Calculated volume per atom and density of crystals of four elements

This section reports the volume per atom and density of 8 crystals of four elements. The values were computed at the PET-OMAD-S level using UPET 0.3.1. Mean atomic masses are taken from the formula of each crystal.

```
crystal	structure	volume per atom (Å³)	density (g/cm³)	mean atomic mass (u)
HgSnTeS	Pmm2	27.050	7.35	120
Al3Ag3AuSb	Pmm2	18.076	8.31	90
Ge4Te2SeS	C2/m	22.916	5.95	82
Al3Ga2In2As7	I-4m2	24.281	4.76	70
GaInAsN	I2_12_12_1	18.408	6.17	68
Al3Ga3As5N	Pmm2	20.508	4.58	57
BaAl2SnO6	P4/mmm	10.682	6.31	41
CaMgSi2O6	R-3	11.146	3.23	22
```

The volume per atom ranges from 10.682 Å³ for BaAl2SnO6 to 27.050 Å³ for HgSnTeS. The mean atomic mass and the volume per atom tend to increase together. The tendency does not hold for Al3Ag3AuSb and Al3Ga2In2As7: Al3Ag3AuSb has the higher mean atomic mass, 90 u against 70 u, but a smaller volume per atom, 18.076 Å³ against 24.281 Å³.